## Calculated densities of states near the Fermi level of crystals of space group R3m

For 14 crystals of space group R3m, the table lists densities of states near the Fermi level as calculated at the PBE level in VASP. Structural relaxation was done separately, with PBEsol, before these runs. Unlike the other columns, the mean atomic mass is fixed by the formula.

\begin{tabular}{lrr}
\hline
crystal & DOS within 0.2 eV of the Fermi level (states/eV per atom) & mean atomic mass (u) \\
\hline
Si4C & 0.157 & 24.87 \\
Ti3CN & 0.656 & 33.92 \\
KVS2 & 1.049 & 38.54 \\
Ge3C & 0.153 & 57.48 \\
WSiC2 & 0.394 & 58.99 \\
TiBiO3 & 0.603 & 60.97 \\
Sc2TeSeO & 0.167 & 62.50 \\
Hf2TaNb2C5 & 0.292 & 78.38 \\
Ge3Sn & 0.061 & 84.15 \\
Zr2Hf3Si4N & 0.440 & 84.43 \\
KVTe2 & 0.959 & 86.31 \\
SiGe2Pb & 0.136 & 95.14 \\
In4BSb3As2 & 0.089 & 98.52 \\
ZnSnTe3 & 0.428 & 113.38 \\
\hline
\end{tabular}

At the top end of density of states near the Fermi level is KVS2 with 1.049 states/eV per atom. At the bottom end is Ge3Sn with 0.061 states/eV per atom. The density of states near the Fermi level and the mean atomic mass do not follow each other in any clear way here.